The table below lists the change in volume per atom and distance to the site's neighbours of 9 point defects in crystals that contain arsenic, calculated with MACE-MPA-0 in MACE.

| crystal | crystal structure | defect | change in volume (%) | mean distance to neighbours (Å) |
|---|---|---|---|---|
| In2AsP | P-4m2 | 12.5% Sn | 1.28 | 2.7623 |
| GaInSbAs | P3m1 | 11.1% Sn, +0.5% biaxial strain in the (0001) plane | 0.15 | 2.7387 |
| ZrAs | P6_3/mmc | P-doped, cell of 32 atoms | -0.63 | 2.5966 |
| AlGa3In2As6 | P3m1 | 16.7% Si | -0.25 | 2.4816 |
| Al5As4P | R3m | Zn-doped, cell of 30 atoms | 0.83 | 2.4746 |
| AlGa7As8 | Pm | Ge-doped, cell of 32 atoms | 0.31 | 2.4526 |
| Al5SbAs4 | R3m | P-doped, cell of 30 atoms | -0.82 | 2.4066 |
| Al3CuAs2Se2 | P-4m2 | P-doped, cell of 32 atoms | -0.78 | 2.3908 |
| TaAs | WC type | 12.5% C, +1.5% biaxial strain in the (0001) plane | -2.72 | 2.3757 |

The change in volume per atom ranges from -2.72 % for TaAs with 12.5% C to 1.28 % for In2AsP with 12.5% Sn. Crystals with a larger distance to the site's neighbours tend to have a larger change in volume per atom as well.

P-doped ZrAs and Ge-doped AlGa7As8 run against this tendency. P-doped ZrAs has the larger distance to the site's neighbours of the two (2.5966 Å against 2.4526 Å), yet its change in volume per atom is smaller (-0.63 % against 0.31 %). The comparison of GaInSbAs with 11.1% Sn with Zn-doped Al5As4P gives one more exception. GaInSbAs with 11.1% Sn has the larger distance to the site's neighbours (2.7387 Å, against 2.4746 Å for Zn-doped Al5As4P), while its change in volume per atom of 0.15 % is nonetheless smaller than the 0.83 % found for Zn-doped Al5As4P.